Crystals of space group Fm-3m: calculated maximum atomic spin moment and Poisson's ratio

For 7 crystals of space group Fm-3m, the maximum atomic spin moment and Poisson's ratio were calculated with HSE06 using the unnamed code, and the results are collected in the following table.

| crystal | max. spin moment of an atom (μB) | Poisson's ratio |
|---|---|---|
| CaMnF6 | 2.64 | 0.318 |
| SrMnF6 | 2.65 | 0.329 |
| BaMnF6 | 2.66 | 0.341 |
| Ca2AlRuO6 | 1.78 | 0.259 |
| MnZnF6 | 2.64 | 0.328 |
| MgMnF6 | 2.62 | 0.282 |
| Ba2AlRuO6 | 1.77 | 0.257 |

In these crystals, a higher Poisson's ratio generally goes along with a larger maximum atomic spin moment.